## Calculated maximum atomic spin moment, gap between filled and empty levels, distance to the site's neighbours and change in volume per atom for a set of point defects in crystals that contain boron

For 6 point defects in crystals that contain boron, the maximum atomic spin moment, gap between filled and empty levels, distance to the site's neighbours and change in volume per atom listed in the table are results of calculations carried out with Quantum ESPRESSO at the PBEsol level.

```
crystal     crystal structure                      defect  max. spin moment of an atom (μB)  gap between filled and empty levels (eV)  mean distance to neighbours (Å)  change in volume (%)
CrBO3                    R-3c   N-doped, cell of 40 atoms                             2.312                                     0.508                            1.462                 -0.32
Ba2MgB2O6                R-3m                      25% Si                             0.065                                     0.573                            1.618                  2.35
LaSc3B4O12                R32                      25% Ge                             0.093                                     0.589                            1.765                  4.39
Al5BN6                     R3  Ge-doped, cell of 48 atoms                             0.153                                     0.057                            2.009                  3.40
AlBN2                  Pmc2_1                    12.5% Hg                             0.164                                     0.000                            2.134                  2.94
VBS4                      I-4  Ge-doped, cell of 30 atoms                             0.054                                     0.000                            2.248                 -0.65
```

For the 3 crystals that contain oxygen, the mean gap between filled and empty levels comes to 0.557 eV, and for the remaining crystals to 0.019 eV. On the whole, the distance to the site's neighbours and the gap between filled and empty levels move in opposite directions: where the distance to the site's neighbours is larger, the gap between filled and empty levels is usually smaller. One departure from the trend concerns LaSc3B4O12 with 25% Ge and N-doped CrBO3. Although the distance to the site's neighbours of LaSc3B4O12 with 25% Ge is larger, at 1.765 Å compared with 1.462 Å, its gap between filled and empty levels is larger, 0.589 eV against 0.508 eV.